Calculated values (PBEsol, CP2K 2026.2) of the minimum optical phonon frequency, density of states near the Fermi level and transverse speed of sound are tabulated for 6 crystals that contain molybdenum.

```
crystal     structure  min. optical phonon at Γ (cm⁻¹)  DOS within 0.2 eV of the Fermi level (states/eV per atom)  transverse speed of sound (km/s)
TiMo2N3         P-6m2                              156                                                      0.365                              5.18
NbMo2       CdI2 type                              205                                                      0.532                              3.26
AlMo             Cmmm                               77                                                      0.553                              3.55
V2FeMo        Heusler                              230                                                      0.559                              3.77
WMoN2            P3m1                               94                                                      0.647                              2.67
PtMoSi   half-Heusler                              224                                                      1.240                              0.97
```

TiMo2N3 has the highest transverse speed of sound (5.18 km/s) and PtMoSi the lowest transverse speed of sound (0.97 km/s). Where the transverse speed of sound is higher, the density of states near the Fermi level is mostly lower. Against the tendency, the density of states near the Fermi level of V2FeMo is higher than that of NbMo2 (0.559 states/eV per atom against 0.532 states/eV per atom), although V2FeMo has the higher transverse speed of sound (3.77 km/s against 3.26 km/s).